Calculated band gaps of crystals that contain vanadium

I have now computed band gaps for 6 crystals that contain vanadium with PBE+U, running SIESTA, and the results are collected in the following table. Before these calculations, the structures had been relaxed with r2SCAN. I list the mean atomic mass for reference. It comes from the chemical formula, not from the calculations. Whether all of these crystals can actually be made is not shown by calculations like these, and some of them exist only on paper.

```
crystal    structure  mean atomic mass (u)  band gap (eV)
Ta3VO10           Pm                    54           1.73
Hf2TiVO8          Cm                    49           2.26
Ta2NbVO10         Pm                    48           1.57
TaVO5         P2_1/m                    45           1.78
TaNb2VO10         Pm                    41           1.07
MgV2O6          C2/m                    25           2.74
```

I find the largest band gap for MgV2O6, at 2.74 eV, and the smallest band gap for TaNb2VO10, at 1.07 eV. In this table, the mean atomic mass and the band gap show no clear connection.